### Calculated minimum direct gap and mean nearest-neighbour distance of crystals of space group P2_12_12_1

The table below lists the minimum direct gap and mean nearest-neighbour distance of 8 crystals of space group P2_12_12_1, all calculated with PBEsol in the unnamed code.

```
crystal   minimum direct gap (eV)  mean nearest-neighbour distance (Å)
SeO2                        3.315                                1.691
Ba3B2N4                     2.676                                1.806
TeO2                        3.022                                1.894
TiSnO4                      2.752                                1.947
HfTiO4                      2.631                                1.952
Na2SnO2                     2.367                                2.152
Ba3B2P4                     1.544                                2.219
Ba3B2As4                    1.396                                2.299
```

On the whole, the mean nearest-neighbour distance decreases as the minimum direct gap increases. Check TeO2 and Ba3B2N4 for yourself. TeO2 has the larger minimum direct gap (3.022 eV, against 2.676 eV for Ba3B2N4), yet its mean nearest-neighbour distance (1.894 Å) is larger than that of Ba3B2N4 (1.806 Å).